### Computed density and mean nearest-neighbour distance of crystals of space group Pmm2 that contain gold

The table below lists the density and mean nearest-neighbour distance of 18 crystals of space group Pmm2 that contain gold, calculated with EAM in LAMMPS 22 Jul 2025. For clarity, the mean atomic mass is derived from the formula and is not a calculated result.

| crystal | mean atomic mass (u) | density (g/cm³) | mean nearest-neighbour distance (Å) |
|---|---|---|---|
| CoAgAu2 | 140.19 | 15.00 | 2.75 |
| Ni2AgAu | 105.56 | 12.17 | 2.68 |
| Ag3Au | 130.15 | 12.74 | 2.85 |
| Ag2AuPd | 129.78 | 13.22 | 2.81 |
| AuPdPt2 | 173.39 | 18.62 | 2.76 |
| Cu2AgAu | 107.98 | 12.17 | 2.70 |
| FeCoAu | 103.92 | 13.08 | 2.57 |
| AgAuPt2 | 173.75 | 18.33 | 2.75 |
| AuPd3 | 129.06 | 13.96 | 2.77 |
| Ni2AuPd | 105.19 | 12.70 | 2.67 |
| Cu4AuPd3 | 96.30 | 11.65 | 2.64 |
| Fe2Ni2AuPt3 | 126.41 | 16.09 | 2.58 |
| FeCoCuAu | 93.82 | 12.27 | 2.51 |
| AgAu3 | 174.69 | 17.17 | 2.85 |
| Ag7Au | 119.01 | 11.56 | 2.86 |
| Au3Pd | 174.33 | 17.59 | 2.84 |
| AgAuPd2 | 129.42 | 13.60 | 2.79 |
| FeCo2Ni4Au | 75.68 | 10.68 | 2.51 |

Crystals with a higher mean atomic mass tend to have a larger mean nearest-neighbour distance as well, although the trend is not strict. This does not hold for AgAuPt2 and Ag7Au. Although the mean atomic mass of AgAuPt2 is higher (173.75 u compared with 119.01 u), its mean nearest-neighbour distance is smaller (2.75 Å compared with 2.86 Å). Whether each of these crystals can be synthesised is not something these calculations reveal, and some of them exist only on paper.